## Bulk modulus, density and shear modulus of crystals that contain germanium from calculation

For this numerical experiment the bulk modulus, density and shear modulus of 18 crystals that contain germanium were calculated with PBE, using VASP, and the results are collected in the following table.

| crystal | structure | bulk modulus (GPa) | density (g/cm³) | shear modulus (GPa) |
|---|---|---|---|---|
| Si2GeSnO8 | P2/m | 230 | 5.454 | 137.75 |
| Hf2SiGeO8 | Cmmm | 223 | 7.508 | 119.92 |
| Si3GeC4 | Pm-3m | 214 | 4.766 | 157.13 |
| HfSiGeSnO8 | P2 | 210 | 6.919 | 95.12 |
| Ru4Si3Ge | R3 | 197 | 8.552 | 95.22 |
| Zr3GeO8 | Immm | 192 | 5.352 | 91.91 |
| MgZnGeO4 | Imma | 163 | 5.072 | 79.92 |
| Ni2SiGe | Pmn2_1 | 148 | 6.978 | 70.43 |
| Ti3NiPt2Ge3 | I-4m2 | 148 | 8.786 | 64.64 |
| Ti2SiGe | C2/m | 123 | 5.282 | 53.90 |
| Si3Ge | P3m1 | 82 | 3.082 | 59.03 |
| SiGe | P3m1 | 74 | 3.821 | 55.49 |
| SiGe | Pmna | 73 | 3.808 | 54.95 |
| Si5GeSn2 | Pm | 67 | 3.849 | 46.26 |
| Ge4TeS3 | Pm-3m | 59 | 4.816 | 44.47 |
| SiGe2Sn | P-4m2 | 57 | 4.726 | 38.28 |
| Ge3Pb | Cmcm | 44 | 6.189 | 24.78 |
| RbGeBr3 | cubic perovskite | 23 | 3.825 | 11.87 |

As a rule, though not without exceptions, the crystals with a higher shear modulus are also those with a higher bulk modulus. An exception to the trend appears when SiGe (P3m1) is compared with Ti2SiGe. The shear modulus of SiGe (P3m1), 55.49 GPa, is higher than that of Ti2SiGe, 53.90 GPa, and still its bulk modulus is lower, 74 GPa against 123 GPa.